The entries in the table are the maximum atomic spin moments of 10 crystals that contain titanium, computed with r2SCAN in VASP. The crystal structures used here had been relaxed beforehand with PBEsol. The mean atomic mass is simply obtained from the formula, whereas the other values come from the calculations.

```
crystal    structure  max. spin moment of an atom (μB)  mean atomic mass (u)
Ti3VO8        P6_3mc                              0.91                 26.88
TiVO4           Cmmm                              1.01                 27.13
MgTi2NiO6         R3                              1.63                 27.47
TiNi4GeO8      F-43m                              1.64                 34.52
TiMnSi2       Pmn2_1                              2.31                 39.74
Ca3TiAs2C      P-6m2                              0.76                 47.14
TiTa2VO8        P2/m                              1.99                 49.06
Hf2TiMoO8      P-4m2                              1.70                 52.40
Eu2TiSnO6     P4/mmm                              6.50                 56.65
TiAlBi2O6       I4mm                              0.58                 58.88
```

Knowing the maximum atomic spin moment of a crystal in this table tells us little about its mean atomic mass. The maximum atomic spin moment ranges from 0.58 μB for TiAlBi2O6 to 6.50 μB for Eu2TiSnO6. Whether each of these crystals can be made is a question these calculations do not answer, and some of them exist only on paper.